### Crystals that contain silicon: Fermi velocity and density of states near the Fermi level

The values in the following table are the Fermi velocity and density of states near the Fermi level of 8 crystals that contain silicon. I obtained them from LDA calculations carried out in FLEUR MaX-R8.1. The structures used here had been relaxed beforehand with r2SCAN, not with the method of the calculations themselves. Mean atomic masses are taken from the formula of each crystal. They are not calculated results.

```
crystal     structure  mean Fermi velocity (×10⁵ m/s)  mean atomic mass (u)  DOS within 0.2 eV of the Fermi level (states/eV per atom)
TaSiC2            R3m                           3.720                 58.26                                                        0.4
NiPdSi2          Pmm2                           6.131                 55.32                                                        0.3
YSi2           P6/mmm                           6.722                 48.36                                                        0.6
SiGeSn2           R3m                           5.074                 84.53                                                        0.2
Ni2Si    antifluorite                           4.396                 48.49                                                        0.7
Ti2SiGe          C2/m                           3.461                 49.11                                                        0.6
ZrHfSi2        P4/mmm                           3.811                 81.47                                                        0.2
MoSiC            I4mm                           4.615                 45.35                                                        0.6
```

Where one crystal has a higher density of states near the Fermi level than another, its mean atomic mass is usually lower. Compare Ni2Si and MoSiC. Although the density of states near the Fermi level of Ni2Si (0.7 states/eV per atom) is higher than that of MoSiC (0.6 states/eV per atom), the mean atomic mass of Ni2Si (48.49 u) is higher than that of MoSiC (45.35 u).